### Calculated maximum atomic spin moment and formation energy for crystals that contain niobium

In this example, VASP and PBE were used to calculate the maximum atomic spin moment and formation energy for 8 crystals that contain niobium, and the results are collected in the table below. Strictly speaking, the mean atomic mass is not a result of these calculations but a value that follows from the formula.

| crystal | max. spin moment of an atom (μB) | mean atomic mass (u) | formation energy (eV/atom) |
|---|---|---|---|
| SrNbCrSnO6 (F-43m) | 2.7 | 44.7 | −2.30 |
| Nb2WMoO8 (C2/m) | 0.8 | 49.5 | −2.20 |
| TiNbO4 (I-4m2) | 0.5 | 34.1 | −2.80 |
| Nb4VN5 (C2/m) | 0.3 | 49.3 | −0.99 |
| Nb3Ni4B7 (Cmcm) | 0.0 | 42.1 | −0.56 |
| Nb2V2Ni2C (I-4m2) | 0.0 | 59.6 | −0.33 |
| Nb6Ni16SiGe6 (Fm-3m) | 0.0 | 67.6 | −0.41 |
| Nb5V2Ni6 (R-3m) | 0.0 | 70.7 | −0.18 |

Next, compare formation energy and maximum atomic spin moment. In this table, a higher formation energy usually goes along with a smaller maximum atomic spin moment. Looking closely, SrNbCrSnO6 and TiNbO4 do not fit the pattern. The formation energy is −2.30 eV/atom for SrNbCrSnO6 and −2.80 eV/atom for TiNbO4, while the maximum atomic spin moment is 2.7 μB for SrNbCrSnO6 and 0.5 μB for TiNbO4, so the maximum atomic spin moment of SrNbCrSnO6 is larger.